Computed distance to the site's neighbours and change in volume per atom for point defects in crystals that contain oxygen

The table collects PET-OMat-S+D3(BJ) results from UPET for the distance to the site's neighbours and change in volume per atom of 13 point defects in crystals that contain oxygen.

| crystal | crystal structure | defect | mean distance to neighbours (Å) | change in volume (%) |
|---|---|---|---|---|
| AlPO4 | I-4 | 12.5% Si, −1.5% biaxial strain in the (001) plane | 1.63 | −0.58 |
| SnP2O6 | R3 | 12.5% Si | 1.63 | −1.35 |
| SiO2 | C2 | Ge-doped, cell of 24 atoms | 1.75 | 1.43 |
| SrTiO3 | cubic perovskite | 12.5% V | 1.95 | −0.35 |
| LiTaO3 | R3c | 12.5% Ga | 1.99 | 0.07 |
| GeO2 | rutile | 12.5% In | 2.09 | 5.18 |
| TaInO4 | P2/c | Zn-doped, cell of 24 atoms | 2.15 | −1.61 |
| MgO | rock salt | Pd-doped, cell of 54 atoms | 2.22 | 1.38 |
| TaNbAl2O8 | Cm | 12.5% P | 2.33 | 8.88 |
| SnO | Pmn2_1 | 6.25% F, −0.5% biaxial strain in the (010) plane | 2.35 | −0.41 |
| K3NaS2O8 | P-3m1 | Sr-doped, cell of 42 atoms | 2.43 | −0.76 |
| TiO2 | I4_1/amd | Br-doped, cell of 30 atoms | 2.48 | 4.48 |
| Bi2S2O | Cmme | Si-doped, cell of 30 atoms | 2.86 | 0.05 |

We find no clear connection between the change in volume per atom and the distance to the site's neighbours of these crystals.